## Crystals of space group R-3m: net spin moments per atom

Calculations with PBE in Quantum ESPRESSO gave the net spin moments per atom shown here. The set covers 8 crystals of space group R-3m. The input structures had been relaxed with PBEsol first. The column of mean atomic mass needs no calculation. The formula fixes it.

```
crystal    mean atomic mass (u)  net moment per atom (μB)
NaVO2                        26                      0.50
Al3Co                        35                      0.13
NiO                          37                      0.00
FeAgO2                       49                      0.26
Mn2PI                        67                      1.34
CoMo                         77                      0.29
Co3Pd2                       78                      1.20
InCo3BiS2                    81                      0.12
```

The net spin moment per atom spans from 0.00 μB for NiO to 1.34 μB for Mn2PI. The net spin moment per atom and the mean atomic mass show no clear relation in this table.